**Point defects in crystals that contain molybdenum: gap between filled and empty levels, maximum atomic spin moment, distance to the site's neighbours and change in volume per atom**

This table collects the calculated gap between filled and empty levels, maximum atomic spin moment, distance to the site's neighbours and change in volume per atom of 9 point defects in crystals that contain molybdenum. All values come from r2SCAN+rVV10 calculations carried out in the unnamed plane-wave code.

| crystal | crystal structure | defect | gap between filled and empty levels (eV) | max. spin moment of an atom (μB) | mean distance to neighbours (Å) | change in volume (%) |
|---|---|---|---|---|---|---|
| WMo3Te5S3 | Cm | F-doped, cell of 24 atoms | 0.154 | 0.666 | 2.3669 | -0.553 |
| MoO3 | Pnma | 12.5% Ag | 0.119 | 0.937 | 1.9919 | 1.209 |
| WMo3Te7S | Cm | Bi-doped, cell of 48 atoms | 0.073 | 0.388 | 2.8624 | 0.080 |
| CsLiMoO4 | F-43m | Mg-doped, cell of 28 atoms | 0.000 | 0.107 | 1.8991 | 2.461 |
| MoTe2 | P6_3/mmc | Mn-doped, cell of 24 atoms | 0.000 | 3.191 | 2.6896 | 0.530 |
| WMo2Te4Se2 | P-6m2 | As-doped, cell of 36 atoms | 0.000 | 0.171 | 2.5362 | -0.829 |
| MoS2 | P6_3/mmc | Co-doped, cell of 24 atoms | 0.000 | 1.826 | 2.3527 | -0.072 |
| Mo4Te4Se3S | P3m1 | Fe-doped, cell of 48 atoms | 0.000 | 2.602 | 2.6500 | -0.201 |
| NiMoO4 | P2/c | Fe-doped, cell of 24 atoms | 0.000 | 3.716 | 2.0338 | 0.676 |

In this table the maximum atomic spin moment and the gap between filled and empty levels show no clear relation. The largest maximum atomic spin moment in the table belongs to Fe-doped NiMoO4, at 3.716 μB, and the smallest to Mg-doped CsLiMoO4, at 0.107 μB.